### Table of crystals that contain nitrogen with their minimum direct gaps

Calculations with SCAN, run in GPAW 26.7.0, provide the minimum direct gaps of the 12 crystals that contain nitrogen in the table below. PBE provides the relaxed crystal structures that these calculations start from. The formula alone fixes the mean atomic mass, so this column does not depend on the calculations.

```
crystal,mean atomic mass (u),minimum direct gap (eV)
AlN (P6_3/mmc),20.49,3.796
ScAlN2 (R-3m),24.99,3.111
ScAlN2 (P4/mmm),24.99,1.218
Al3InB2N6 (P3m1),25.12,1.319
ScN (rock salt),29.48,1.370
YSc2N3 (Immm),36.81,0.990
YSc2N3 (P-3m1),36.81,1.178
Y3AlN4 (P-43m),43.72,1.042
GaInN2 (Pmn2_1),53.14,0.583
GaIn2N3 (I-4m2),56.90,0.146
Sn3N4 (Fd-3m),58.88,0.547
YIn2N3 (Immm),60.09,0.800
```

Of all entries, AlN has the largest minimum direct gap, at 3.796 eV, and GaIn2N3 the smallest minimum direct gap, at 0.146 eV. In most cases, a crystal with a higher mean atomic mass shows a smaller minimum direct gap. The tendency does not hold for ScN and ScAlN2 (P4/mmm). Although ScN has a higher mean atomic mass (29.48 u against 24.99 u), its minimum direct gap is larger than that of ScAlN2 (P4/mmm) (1.370 eV against 1.218 eV). ScAlN2 (R-3m) and Al3InB2N6 have nearly the same mean atomic mass (24.99 u and 25.12 u) but clearly different minimum direct gaps (3.111 eV and 1.319 eV). Crystals that contain aluminium, 5 in this table, reach a mean minimum direct gap of 2.097 eV, while the others average 0.802 eV.